## Minimum direct gaps of crystals that contain lead: Calculated Values

Calculated with HSE06@PBE in GPAW, the minimum direct gaps of 12 crystals that contain lead are collected in the table below. Structures come from a prior relaxation with PBE. Of the quantities shown, the mean atomic mass is the one set by the formula alone. Such calculations leave open whether all of these crystals can be made. A few exist only on paper.

| crystal | structure | mean atomic mass (u) | minimum direct gap (eV) |
|---|---|---|---|
| SrPbF4 | R-3m | 61.80 | 6.3 |
| HfPbO2F2 | R3m | 75.95 | 4.9 |
| Ba2Hf3PbO9 | P4/mmm | 77.42 | 4.8 |
| PbSeO3 | P2_1/m | 66.83 | 3.9 |
| CsPbICl2 | Pmmm | 107.58 | 3.7 |
| SnPbO3 | C2/m | 74.78 | 2.7 |
| BaPbSO | R3m | 98.15 | 2.7 |
| Rb2PbO3 | Cmc2_1 | 71.02 | 2.7 |
| GePbO2 | Cmc2_1 | 77.96 | 2.6 |
| Cs2Pb2I3Cl3 | Pmmm | 116.73 | 1.9 |
| ZnCdPb6Se8 | P2/m | 128.30 | 0.8 |
| SnPb2S3 | P2_1/m | 104.88 | 0.6 |

The largest minimum direct gap in the table belongs to SrPbF4, at 6.3 eV, and the smallest to SnPb2S3, at 0.6 eV. In most pairs, the crystal with the larger minimum direct gap has the lower mean atomic mass. Ba2Hf3PbO9 and Rb2PbO3 run against this tendency: Ba2Hf3PbO9 has the larger minimum direct gap (4.8 eV against 2.7 eV), yet its mean atomic mass is higher, 77.42 u against 71.02 u.